Calculated density and mean nearest-neighbour distance of crystals that contain tellurium

For 12 crystals that contain tellurium, the density and mean nearest-neighbour distance listed here come from calculations with PBEsol, carried out in VASP. The mean atomic mass shown alongside follows from the formula alone and is not a calculated result.

```
crystal        structure  density (g/cm³)  mean atomic mass (u)  mean nearest-neighbour distance (Å)
MgZnCd2Te4         P-42m             5.29                103.11                                 2.70
ZnCdCu4Pb2Te8       Amm2             6.57                116.70                                 2.62
Mg3ZnCdTe5            Pm             4.55                 88.87                                 2.73
SnTe2               Pa-3             5.96                124.64                                 2.91
Ba2CdHgTe4        Pmn2_1             6.23                137.26                                 2.94
Zn3CdTeS3            R3m             4.87                 66.54                                 2.39
GaBiTe3             C2/m             7.41                132.30                                 2.87
ZnAl2Te2Se2           C2             4.70                 76.07                                 2.49
Mg3Te2S             Immm             4.35                 60.03                                 2.74
Te3SeO12            P4/m             5.44                 40.86                                 1.86
LiAlTe2              R3m             4.12                 72.28                                 2.58
SnPbTeSe              Pm             7.28                133.12                                 2.95
```

There is a general trend linking the two properties. Crystals whose mean atomic mass is higher mostly have a mean nearest-neighbour distance that is larger too. The comparison between ZnCdCu4Pb2Te8 and Mg3Te2S breaks the pattern. The mean atomic mass is 116.70 u for ZnCdCu4Pb2Te8 and 60.03 u for Mg3Te2S, but the mean nearest-neighbour distance of ZnCdCu4Pb2Te8, 2.62 Å, is smaller than the 2.74 Å found for Mg3Te2S.